For 10 crystals of space group P1 that contain nitrogen, the lattice parameter b, formation energy, volume per atom and band gap were calculated with PBE in Quantum ESPRESSO. The results are listed in the table below.

\begin{tabular}{lrrrr}
\hline
crystal & b (Å) & formation energy (eV/atom) & volume per atom (Å³) & band gap (eV) \\
\hline
ZrSi2GeN4O2 & 5.614 & -1.40 & 14.350 & 3.2 \\
Y2AlGa2InN6 & 6.003 & -0.83 & 14.062 & 2.1 \\
MgZn3Si4N8 & 5.289 & -0.89 & 10.634 & 3.3 \\
Mg3ZnSi4N8 & 5.303 & -1.08 & 10.780 & 3.6 \\
ZrZn4Si2GeN8 & 5.508 & -0.61 & 11.653 & 2.4 \\
MgSiGeSnN4 & 5.491 & -0.38 & 12.951 & 1.6 \\
SiGe3N4O2 & 5.477 & -0.80 & 13.707 & 3.1 \\
TiSi2GeN4O2 & 5.459 & -1.37 & 13.565 & 2.6 \\
HfZn4Si2GeN8 & 5.505 & -0.62 & 11.639 & 2.4 \\
Si3GeN4O2 & 5.333 & -1.35 & 12.653 & 4.1 \\
\hline
\end{tabular}

- The lattice parameter b is largest for Y2AlGa2InN6 (6.003 Å) and smallest for MgZn3Si4N8 (5.289 Å).
- In most of the table, where the band gap is larger, the lattice parameter b is smaller.
- Compare ZrSi2GeN4O2 (band gap 3.2 eV, lattice parameter b 5.614 Å) with MgSiGeSnN4 (band gap 1.6 eV, lattice parameter b 5.491 Å). The band gap is larger for ZrSi2GeN4O2, but the lattice parameter b is larger, contrary to the tendency.

Since PBE usually overestimates volumes slightly, the densities obtained with it are slightly too low. A calculated result does not establish that a crystal can be made, and some of the crystals considered here exist only on paper.